**Table of density, volume per atom and formation energy for crystals that contain phosphorus**

Calculated values only: density, volume per atom and formation energy of 15 crystals that contain phosphorus, obtained with SIESTA at the LDA level. No calculation lies behind the mean atomic mass. It is fixed by the composition in the formula.

```
crystal	density (g/cm³)	mean atomic mass (u)	volume per atom (Å³)	formation energy (eV/atom)
WPI (P-6m2)	9.63	113.9	19.6	0.1114
SnPbP2 (R3m)	5.40	97.0	29.8	0.1631
In4As3P (I-42m)	5.47	89.4	27.1	-0.2241
In4SbP3 (P-43m)	5.17	84.2	27.1	-0.1333
TaNbP2 (Pc)	9.14	84.0	15.3	-1.0858
Ga4InSb3P2 (Imm2)	5.32	82.1	25.6	-0.1587
Ga8Sb3As3P2 (P3m1)	5.25	75.6	23.9	-0.2073
CsZn4AsP2 (P4/mmm)	5.41	66.4	20.4	-0.2652
Ga7As5P2 (R3m)	5.06	66.0	21.7	-0.3443
Pb3P2O8 (R-3m)	8.07	62.4	12.8	-2.1678
ZnInPS (R3m)	4.53	60.8	22.3	-0.4445
VPBr (P-6m2)	5.26	53.9	17.0	-0.4834
NbPCl (R3m)	4.43	53.1	19.9	-0.8299
Al2Ga2PN3 (Cm)	4.34	33.3	12.7	-0.9539
MgSiP2 (Pna2_1)	2.31	28.6	20.6	-0.4092
```

Of all entries, SnPbP2 has the largest volume per atom (29.8 Å³) and Al2Ga2PN3 the smallest (12.7 Å³). Crystals with a larger volume per atom mostly have a higher formation energy as well, though not in every case.

ZnInPS and WPI go against this: ZnInPS has the larger volume per atom (22.3 Å³ against 19.6 Å³), yet its formation energy is lower, -0.4445 eV/atom against 0.1114 eV/atom. The 4 crystals that contain indium have a mean volume per atom of 25.5 Å³. The others average 19.4 Å³. Compare WPI and NbPCl. Their volumes per atom almost match (19.6 Å³, 19.9 Å³), while their formation energies differ clearly (0.1114 eV/atom, -0.8299 eV/atom).

Not all of these crystals are known to be makeable. The calculations do not tell, and some exist only on paper.